The table covers 15 single layers. Each row gives band gap and ionisation energy as calculated with PBEsol, using VASP.

```
crystal    band gap (eV)  ionisation energy (eV)
ZrMo2O8             3.26                   8.832
ZnWO4               3.54                   7.652
GeSnSeO3            2.02                   6.707
ZrHf2SnS8           0.87                   6.460
Sc2SeS2             1.30                   6.455
MgCdI4              2.29                   6.282
KF                  5.23                   5.977
GeSnBi4S8           0.54                   5.811
Si3AsP2             1.48                   5.571
AgI                 2.05                   5.562
CuTe2I              0.95                   5.118
W3Te2S4             1.53                   5.083
HfPtSe4             0.16                   5.072
BiAsTe2Se           0.46                   5.044
C                   0.00                   4.371
```

Of all the crystals here, KF comes out with the largest band gap (5.23 eV), while C has the smallest (0.00 eV). I see a tendency for the band gap to be larger in crystals whose ionisation energy is higher.

Against this tendency, ZrHf2SnS8 has a higher ionisation energy than AgI (6.460 eV against 5.562 eV) and yet a smaller band gap (0.87 eV against 2.05 eV). The mean band gap is 2.94 eV among the crystals that contain oxygen (there are 3) and 1.41 eV among the others.